The table lists the Young's modulus and volume per atom of 9 crystals that contain scandium. All values were calculated with PET-MAD-S 1.6+D3(BJ) in UPET 0.3.1.

```
crystal     structure  Young's modulus (GPa)  volume per atom (Å³)
ScAl2InN4         R3m                 372.44                  10.0
Sc3Al2InN6         Cm                 304.69                  10.5
Sc4AlN5        I4/mmm                 418.94                  10.6
ScNbF8           Amm2                  82.16                  11.8
ScInN2       I4_1/amd                 307.79                  11.8
YScN2             P-1                 321.76                  12.9
Sc5Ga2InN8         P1                 156.40                  13.0
ScSbTeSe2        P2/m                  51.03                  27.4
Sc2InBiTe6         Pm                  47.71                  31.1
```

The Young's modulus ranges from 47.71 GPa for Sc2InBiTe6 to 418.94 GPa for Sc4AlN5. In most cases a higher Young's modulus goes with a smaller volume per atom. This is a tendency, not a law. An exception: YScN2 has a higher Young's modulus than Sc3Al2InN6 (321.76 GPa against 304.69 GPa). Its volume per atom is larger all the same (12.9 Å³ against 10.5 Å³). Crystals that contain nitrogen: 6 entries, mean Young's modulus 313.67 GPa. All others: mean Young's modulus 60.30 GPa.